These are calculated values, not measured ones: mean nearest-neighbour distance and effective electron mass for 16 crystals that contain phosphorus, computed with PBE using VASP.

\begin{tabular}{lrrr}
\hline
crystal & structure & mean nearest-neighbour distance (Å) & electron mass (mₑ) \\
\hline
Al2Ga3InP6 & P3m1 & 2.3925 & 0.124 \\
B6P & R-3m & 1.7688 & 0.382 \\
AlGa2AsPN & C222\_1 & 2.1374 & 0.097 \\
AlGaBP3 & Pm & 2.1605 & 0.482 \\
BPS4 & I-4 & 1.9594 & 2.706 \\
Al2GaIn4P7 & R3m & 2.4568 & 0.099 \\
Al2GaB3P3N3 & P31m & 1.7797 & 0.282 \\
WP2O8 & Pnnm & 1.5722 & 1.037 \\
Al3GaAs3P & R3m & 2.4437 & 0.095 \\
Ga4AsP3 & P-4m2 & 2.4014 & 0.078 \\
Nb2AsPO10 & P-4m2 & 1.6630 & 1.496 \\
AlGa4P4N & Cm & 2.2253 & 0.109 \\
Al2In3As4P & Imm2 & 2.5180 & 0.038 \\
Ga5As4P & R3m & 2.4542 & 0.026 \\
Al5BP6 & Cm & 2.2507 & 0.401 \\
Al4P3N & R3m & 2.1999 & 0.182 \\
\hline
\end{tabular}

There is a tendency for the effective electron mass to be smaller where the mean nearest-neighbour distance is larger. Compare Al5BP6 with AlGa2AsPN: at 2.2507 Å against 2.1374 Å, the mean nearest-neighbour distance of Al5BP6 is larger, while its effective electron mass of 0.401 mₑ is larger than the 0.097 mₑ of AlGa2AsPN. Calculations of this kind do not show whether all of these crystals can be made, and some of them exist only on paper.